Effective hole mass, minimum direct gap and effective electron mass of crystals of four elements

This table summarizes calculated values of effective hole mass, minimum direct gap and effective electron mass for 16 crystals of four elements. Each value comes from r2SCAN, as implemented in VASP. Structural relaxation had been carried out beforehand with r2SCAN+rVV10, and these structures were used without change.

```
crystal,hole mass (mₑ),minimum direct gap (eV),electron mass (mₑ)
Mg2ZnGe3O6 (Pm),1.31,1.972,0.54
Sr2TaBiO6 (Pmm2),1.13,2.565,2.56
Pb4Bi4Te5Se5 (Pm),0.27,0.874,0.23
GeBi3SbSe7 (P3m1),0.27,0.531,0.18
Ga3AsSeS2 (Cm),0.41,0.584,0.37
CdGePb2O4 (I4mm),2.28,0.840,1.66
Pb4Sb2Te2S5 (R-3m),0.14,0.466,0.13
ScGeBiTe4 (R3m),0.34,0.939,0.36
SnBiSbTe4 (C2/m),0.16,0.558,0.16
GeBi3SbTe7 (P3m1),0.15,0.659,0.16
GeBiSb3Te7 (P3m1),0.09,0.462,0.20
MgZrGe2O5 (P3m1),4.29,1.498,0.68
Ge2Sn2Se3S (Pm),0.57,0.977,0.38
GaBAsP (R3m),0.22,1.476,0.31
GeBiSb3Se7 (P3m1),0.22,0.344,0.16
MgCdPb2O4 (I4mm),1.08,0.607,0.38
```

Of all entries, MgZrGe2O5 shows the largest effective hole mass and GeBiSb3Te7 the smallest. On the whole, the effective hole mass is larger where the effective electron mass is larger, although the trend is not strict. Not every pair follows this pattern. Although GeBiSb3Te7 has a larger effective electron mass than SnBiSbTe4, 0.20 mₑ versus 0.16 mₑ, its effective hole mass of 0.09 mₑ is smaller than that of SnBiSbTe4, which is 0.16 mₑ. The mean effective hole mass is 2.02 mₑ among the 5 crystals that contain oxygen and 0.26 mₑ among the remaining ones.